# Calculated gap between filled and empty levels and maximum atomic spin moment of point defects in crystals that contain silicon

This table covers 9 point defects in crystals that contain silicon. For each, it gives the gap between filled and empty levels and maximum atomic spin moment. We calculated them with vdW-DF-C09 in SIESTA. A separate relaxation with PBE gave the crystal structures used here.

```
crystal    crystal structure                                                               defect  gap between filled and empty levels (eV)  max. spin moment of an atom (μB)
Ni2SiO4               spinel                                           Bi-doped, cell of 28 atoms                                     0.000                               1.6
Zr2HfSiO8               Cmmm                                           Nb-doped, cell of 48 atoms                                     0.575                               0.7
MgSiO3                  C2/m                                           Cu-doped, cell of 30 atoms                                     0.600                               0.6
ZrSiO4                 I-4m2  Ta-doped, −3.6% biaxial strain in the (001) plane, cell of 30 atoms                                     0.000                               0.4
Si2GeN4                   Pm                                            S-doped, cell of 28 atoms                                     0.034                               0.3
SiGeN2O                   Cm                                            B-doped, cell of 30 atoms                                     0.094                               0.3
SiGeO4                C222_1                                     F interstitial, cell of 25 atoms                                     0.208                               0.2
Si2GeO6                   C2                                            B-doped, cell of 36 atoms                                     0.087                               0.2
Si5Ge3                  P3m1                           Ge vacancy (site 1 of 3), cell of 31 atoms                                     0.000                               0.0
```

The maximum atomic spin moment and the gap between filled and empty levels appear unrelated in this table. In this table, the maximum atomic spin moment of Bi-doped Ni2SiO4 is the largest, at 1.6 μB. That of the Ge vacancy in Si5Ge3 is the smallest, at 0.0 μB.